### The volume per atom, formation energy and minimum direct gap of crystals of two elements

The 6 crystals of two elements in the table below were calculated with PBEsol in VASP 6.6.1, and for each we give the volume per atom, formation energy and minimum direct gap.

```
crystal	structure	volume per atom (Å³)	formation energy (eV/atom)	minimum direct gap (eV)
Si2C3	C2/m	9.8	0.589	1.29
Zn3Se2	P4mm	26.9	-0.134	1.50
Ga3Os	P4_2/mnm	17.7	-0.260	0.86
TlCl	CsCl type	26.7	-0.958	1.80
NaI	rock salt	32.7	-1.415	3.60
PbF3	Fm-3m	22.5	-2.106	2.29
```

The volume per atom ranges from 9.8 Å³ for Si2C3 to 32.7 Å³ for NaI. Crystals with a larger volume per atom mostly show a larger minimum direct gap too, although not every pair need follow this. The trend does not hold for Zn3Se2 and PbF3. Although the volume per atom of Zn3Se2 is larger (26.9 Å³ versus 22.5 Å³), its minimum direct gap (1.50 eV) is smaller than that of PbF3 (2.29 eV).